Calculated density of states near the Fermi level and work function for films with (10-10) faces

Calculated values of the density of states near the Fermi level and work function for 6 films with (10-10) faces are collected in the table. The calculations used PBEsol in SIESTA. Before these calculations, the structures had been relaxed with another method, LDA.

| crystal | crystal structure | film | DOS within 0.2 eV of the Fermi level (states/eV per atom) | work function (eV) |
|---|---|---|---|---|
| ScRuGe(10-10) | P-62m | 11.9 Å | 0.57 | 3.63 |
| NiCu(10-10) | R-3m | 3.5 Å | 1.44 | 4.90 |
| NiPt(10-10) | R-3m | 3.8 Å | 1.80 | 5.26 |
| MoP(10-10) | NiAs type | 5.5 Å | 0.69 | 4.78 |
| NbSiC2(10-10) | P6_3mc | 13.7 Å | 0.40 | 3.48 |
| Pd2Si(10-10) | P-62m | 11.1 Å | 0.25 | 4.73 |

For the density of states near the Fermi level, the extremes are NiPt(10-10) at 1.80 states/eV per atom and Pd2Si(10-10) at 0.25 states/eV per atom. A higher density of states near the Fermi level mostly goes with a larger work function in this table. Against this tendency, ScRuGe(10-10) has a higher density of states near the Fermi level than Pd2Si(10-10) (0.57 states/eV per atom against 0.25 states/eV per atom) and still a smaller work function (3.63 eV against 4.73 eV).